**Crystals of space group R3m: calculated Young's modulus, transverse speed of sound, mean nearest-neighbour distance and elastic constant C33**

For 12 crystals of space group R3m we collect here the Young's modulus, transverse speed of sound, mean nearest-neighbour distance and elastic constant C33, obtained from calculations with PET-OMat-S in UPET 0.3.1.

```json
[
  {"crystal": "Zn2AuPtGe2", "Young's modulus (GPa)": 34.5, "transverse speed of sound (km/s)": 1.1, "mean nearest-neighbour distance (Å)": 2.593, "C33 (GPa)": 114},
  {"crystal": "Al5SbAs3P", "Young's modulus (GPa)": 93.6, "transverse speed of sound (km/s)": 3.3, "mean nearest-neighbour distance (Å)": 2.472, "C33 (GPa)": 134},
  {"crystal": "MgZn4Te5", "Young's modulus (GPa)": 45.1, "transverse speed of sound (km/s)": 1.9, "mean nearest-neighbour distance (Å)": 2.687, "C33 (GPa)": 75},
  {"crystal": "GdYPt2Pb2", "Young's modulus (GPa)": 40.6, "transverse speed of sound (km/s)": 1.1, "mean nearest-neighbour distance (Å)": 2.920, "C33 (GPa)": 94},
  {"crystal": "BaZrPI", "Young's modulus (GPa)": 53.2, "transverse speed of sound (km/s)": 2.0, "mean nearest-neighbour distance (Å)": 2.875, "C33 (GPa)": 62},
  {"crystal": "Mg2Be2TeSe3", "Young's modulus (GPa)": 58.2, "transverse speed of sound (km/s)": 2.4, "mean nearest-neighbour distance (Å)": 2.400, "C33 (GPa)": 115},
  {"crystal": "SiSn2Pb", "Young's modulus (GPa)": 51.5, "transverse speed of sound (km/s)": 1.9, "mean nearest-neighbour distance (Å)": 2.716, "C33 (GPa)": 74},
  {"crystal": "Al6InSb7", "Young's modulus (GPa)": 64.9, "transverse speed of sound (km/s)": 2.4, "mean nearest-neighbour distance (Å)": 2.705, "C33 (GPa)": 93},
  {"crystal": "NbSi3Ge3C", "Young's modulus (GPa)": 51.2, "transverse speed of sound (km/s)": 2.0, "mean nearest-neighbour distance (Å)": 2.127, "C33 (GPa)": 166},
  {"crystal": "NiGeTeS", "Young's modulus (GPa)": 76.1, "transverse speed of sound (km/s)": 2.1, "mean nearest-neighbour distance (Å)": 2.542, "C33 (GPa)": 86},
  {"crystal": "InAlSb2", "Young's modulus (GPa)": 55.5, "transverse speed of sound (km/s)": 2.1, "mean nearest-neighbour distance (Å)": 2.740, "C33 (GPa)": 82},
  {"crystal": "HfWMoC2", "Young's modulus (GPa)": 313.0, "transverse speed of sound (km/s)": 3.1, "mean nearest-neighbour distance (Å)": 2.162, "C33 (GPa)": 401}
]
```

Crystals with a higher Young's modulus mostly show a higher transverse speed of sound too, even if a few do not follow this pattern. The tendency breaks down for NiGeTeS and Mg2Be2TeSe3: NiGeTeS has the higher Young's modulus of the two (76.1 GPa against 58.2 GPa), yet its transverse speed of sound (2.1 km/s) is lower than that of Mg2Be2TeSe3 (2.4 km/s). The Young's modulus spans a range from 34.5 GPa for Zn2AuPtGe2 to 313.0 GPa for HfWMoC2.